## Point defects in crystals that contain selenium compared by distance to the site's neighbours and change in volume per atom

The table lists the distance to the site's neighbours and change in volume per atom of 16 point defects in crystals that contain selenium, which we calculate with SevenNet-l3i5+D3(BJ) in SevenNet 0.13.0.

| crystal | crystal structure | defect | mean distance to neighbours (Å) | change in volume (%) |
|---|---|---|---|---|
| BiSbTe2Se | Pm | 25% I | 3.46 | 4.228 |
| Sn3Se4S2 | P3m1 | 25% Bi | 3.07 | 1.851 |
| Sb2Te2Se | R3m | Sn-doped, cell of 35 atoms | 3.02 | 0.009 |
| ZrHf3Se8 | P-3m1 | I-doped, cell of 36 atoms | 2.96 | 0.909 |
| MoSe2 | P6_3/mmc | Bi-doped, cell of 24 atoms | 2.84 | 2.291 |
| Ga3InSe4 | P3m1 | 6.25% Sb, −1% biaxial strain in the (0001) plane | 2.81 | 0.811 |
| Ti2Sn3Se5S5 | P3m1 | 16.7% Sb | 2.73 | -0.166 |
| In4TeSe2S | P3m1 | P-doped, cell of 32 atoms | 2.55 | 0.161 |
| WSeS | P3m1 | 25% As | 2.54 | -0.661 |
| Se | P3_121 | As-doped, cell of 27 atoms | 2.52 | -1.709 |
| W2Se3S | P3m1 | Cl-doped, cell of 24 atoms | 2.48 | -0.329 |
| WMoSe4 | P-3m1 | V-doped, cell of 36 atoms | 2.47 | -0.160 |
| WMoSe2S2 | Pm | 12.5% Re | 2.45 | 0.266 |
| GaIn3TeSe3 | P3m1 | As-doped, cell of 32 atoms | 2.44 | -1.491 |
| Ga4Se3S | P3m1 | 25% Si | 2.42 | -3.129 |
| MgZnSe2 | Cm | Ni-doped, +0.8% biaxial strain in the (10-10) plane, cell of 32 atoms | 2.37 | -0.807 |

Of all crystals listed, BiSbTe2Se with 25% I shows the largest change in volume per atom, at 4.228 %, while Ga4Se3S with 25% Si shows the smallest, at -3.129 %. A larger distance to the site's neighbours largely goes together with a larger change in volume per atom, though not for every pair of crystals. Ti2Sn3Se5S5 with 16.7% Sb departs from this trend: its distance to the site's neighbours is larger than that of WMoSe2S2 with 12.5% Re (2.73 Å against 2.45 Å), yet its change in volume per atom is smaller (-0.166 % against 0.266 %). WMoSe2S2 with 12.5% Re and Ga4Se3S with 25% Si have nearly the same distance to the site's neighbours (2.45 Å and 2.42 Å), but their change in volume per atom differs clearly (0.266 % against -3.129 %). Separating the 3 crystals that contain gallium from the rest gives mean values of change in volume per atom of -1.270 % and 0.453 %, respectively.